The band gap, density and lattice parameter a of 8 crystals with the zinc-blende structure were calculated with PBE, using VASP 6.6.1, and are given in the table. Mean atomic mass is not a calculated result. It follows from the formula.

```
crystal,mean atomic mass (u),band gap (eV),density (g/cm³),a (Å)
NaH,12,3.61,1.14,5.189
GeS,52,0.26,3.08,6.088
CsH,67,2.91,2.60,6.995
GaAs,72,0.16,5.05,5.753
MgRe,105,0.00,6.52,5.987
NbSb,107,0.00,5.72,6.293
HgS,116,0.00,7.15,6.001
TaBr,130,0.00,8.77,5.825
```

Density tends to be lower where band gap is larger.